The volumes per atom below were calculated for 10 crystals that contain oxygen with r2SCAN, using VASP. The mean atomic mass is not a calculated result but follows from the formula.

```
crystal           structure  volume per atom (Å³)  mean atomic mass (u)
BaFeO3     cubic perovskite                  12.4                    48
Zr3O             Cu3Au type                  18.3                    72
FeBrO                  Pmmn                  16.2                    51
TaAgO3                 R-3c                  12.1                    67
Ba2HfReO6             Fm-3m                  13.8                    74
La2O3                P6/mmm                  22.8                    65
ZnO                      P1                  11.9                    41
MgO2                   R-3m                   9.9                    19
Ti2O              CdI2 type                  12.2                    37
LiTaO3                  R3c                  10.5                    47
```

On the whole, the mean atomic mass is higher where the volume per atom is larger. La2O3 and Ba2HfReO6 are an exception. With 22.8 Å³ against 13.8 Å³, La2O3 has the larger volume per atom, yet its mean atomic mass of 65 u is lower than the 74 u of Ba2HfReO6. BaFeO3 also deviates. Its volume per atom of 12.4 Å³ is larger than the 12.1 Å³ of TaAgO3, but its mean atomic mass of 48 u is lower than the 67 u of TaAgO3. The volume per atom of TaAgO3 and of ZnO is almost equal, 12.1 Å³ and 11.9 Å³, yet the mean atomic mass differs clearly, 67 u against 41 u.